Maximum atomic spin moment and mean nearest-neighbour distance for a set of crystals that contain oxygen

We have now completed LAK calculations in VASP 6.6.1 for 17 crystals that contain oxygen, and the table below gives the resulting maximum atomic spin moment and mean nearest-neighbour distance for each of them.

<table>
<tr><th>crystal</th><th>max. spin moment of an atom (μB)</th><th>mean nearest-neighbour distance (Å)</th></tr>
<tr><td>La2AlRuO6 (Fm-3m)</td><td>0.734</td><td>2.069</td></tr>
<tr><td>Sr2FeSnO6 (Fm-3m)</td><td>3.624</td><td>2.127</td></tr>
<tr><td>Ba2RuSnO6 (P4/mmm)</td><td>1.520</td><td>2.219</td></tr>
<tr><td>BaRuO3 (cubic perovskite)</td><td>1.964</td><td>2.213</td></tr>
<tr><td>NbVWMoO10 (Pmm2)</td><td>0.946</td><td>1.764</td></tr>
<tr><td>Sr2RuBiO6 (Fm-3m)</td><td>2.298</td><td>2.196</td></tr>
<tr><td>MnNiO2 (P2/m)</td><td>4.455</td><td>2.169</td></tr>
<tr><td>Sr2HfFeO6 (Fm-3m)</td><td>1.793</td><td>2.094</td></tr>
<tr><td>SmO (rock salt)</td><td>5.433</td><td>2.558</td></tr>
<tr><td>Gd2O3 (P6/mmm)</td><td>6.710</td><td>2.351</td></tr>
<tr><td>MoO2 (rutile)</td><td>1.924</td><td>2.018</td></tr>
<tr><td>Ba2TaFeO6 (P4/mmm)</td><td>4.150</td><td>2.165</td></tr>
<tr><td>Sr2CuTeO6 (I4/m)</td><td>0.711</td><td>2.082</td></tr>
<tr><td>LaFeO3 (cubic perovskite)</td><td>4.141</td><td>2.142</td></tr>
<tr><td>EuO (rock salt)</td><td>6.475</td><td>2.559</td></tr>
<tr><td>NdRuO3 (cubic perovskite)</td><td>3.180</td><td>2.164</td></tr>
<tr><td>Ba2NiMoO6 (Fm-3m)</td><td>1.722</td><td>2.149</td></tr>
</table>

- The table suggests that a larger mean nearest-neighbour distance goes, more often than not, with a larger maximum atomic spin moment.
- The comparison between Ba2RuSnO6 and Sr2FeSnO6 runs the other way. Although the mean nearest-neighbour distance of Ba2RuSnO6 is larger, at 2.219 Å against 2.127 Å, its maximum atomic spin moment is smaller, at 1.520 μB against 3.624 μB.
- For the rest of the table the mean maximum atomic spin moment is 3.371 μB, whereas for the 3 crystals that contain molybdenum it is 1.531 μB.
- Although the mean nearest-neighbour distance of Ba2TaFeO6 (2.165 Å) is very close to that of Ba2NiMoO6 (2.149 Å), the two differ clearly in maximum atomic spin moment, with 4.150 μB against 1.722 μB.

Not all of the crystals considered here are necessarily accessible in practice, as calculations of this kind cannot show that, and some exist only on paper.